The table lists the density of states near the Fermi level, work function and mean nearest-neighbour distance of 10 sheets that contain selenium. The values were calculated with rVV10 in the unnamed code.

| crystal | form | DOS within 0.2 eV of the Fermi level (states/eV per atom) | work function (eV) | mean nearest-neighbour distance (Å) |
|---|---|---|---|---|
| TiSnSe4 | 2 layers | 0.26 | 5.90 | 2.63 |
| CrSe2 | parallel, Se over Cr | 0.76 | 5.71 | 2.51 |
| TaMoSe4 | 2 layers | 0.63 | 5.57 | 2.59 |
| TaMo4Se10 | single layer | 0.47 | 5.52 | 2.57 |
| HfTiSe4 | 2 layers | 0.20 | 5.46 | 2.62 |
| HfTi2Se6 | 2 layers | 0.27 | 5.43 | 2.61 |
| TaMo3Se8 | single layer | 0.44 | 5.42 | 2.58 |
| ZrHfTe2Se2 | 2 layers | 0.14 | 5.11 | 2.78 |
| Zr2Te3Se | 3 layers | 0.21 | 5.10 | 2.85 |
| MnPSe3 | 2 layers | 0.27 | 5.03 | 2.34 |

The density of states near the Fermi level and the mean nearest-neighbour distance tend to move in opposite directions. A higher density of states near the Fermi level usually goes with a smaller mean nearest-neighbour distance. TaMoSe4 and MnPSe3 are an exception. TaMoSe4 has the higher density of states near the Fermi level (0.63 states/eV per atom against 0.27 states/eV per atom). Yet its mean nearest-neighbour distance is larger, at 2.59 Å against 2.34 Å. Zr2Te3Se has the largest mean nearest-neighbour distance in the table (2.85 Å). The smallest belongs to MnPSe3 (2.34 Å).